The table lists 10 crystals that contain silicon with their band gaps, calculated with PBE+D3(BJ) in VASP. Geometries: relaxed earlier with PBE. The mean atomic mass requires no calculation beyond the formula.

```
crystal           mean atomic mass (u)  band gap (eV)
SiGeO4 (P-42_1m)                    27           2.79
SnSiO4 (P-42_1m)                    35           1.72
Si2GeC (P3m1)                       35           0.00
Si3GeC2 (Imm2)                      30           0.00
SiGeO4 (Cmmm)                       27           2.72
Si7GeC6 (Imm2)                      24           0.00
SiC (P3m1)                          20           1.82
AlGaSiO5 (Pc)                       26           3.80
SiC (rock salt)                     20           0.00
Si2Ge3Sn5 (Cm)                      87           0.00
```

In this set, the band gap and the mean atomic mass appear unrelated. A mean band gap of 2.76 eV is found for the 4 crystals that contain oxygen, against 0.30 eV for the rest.

With PBE+D3(BJ), calculated band gaps usually come out smaller than measured values.